The table listed the band gap and mean nearest-neighbour distance of 9 single layers that contain bromine, calculated with PBE in GPAW.

| crystal | band gap (eV) | mean nearest-neighbour distance (Å) |
|---|---|---|
| NbBrN | 0.000 | 2.2881 |
| Zr2BrN2Cl | 1.783 | 2.3754 |
| V2BrClO2 | 0.000 | 2.1297 |
| Hf2BrN2Cl | 2.175 | 2.3654 |
| Ga2PBr | 0.000 | 2.4884 |
| LaBr2 | 0.000 | 3.0611 |
| Ti2BrN2Cl | 0.886 | 2.2474 |
| WPBr | 0.332 | 2.5226 |
| As2I3Br2Cl | 2.407 | 2.6852 |

No clear relation between the band gap and the mean nearest-neighbour distance appeared in this table. A mean band gap of 1.450 eV was found for the 5 crystals that contain chlorine, compared with 0.083 eV for the remainder.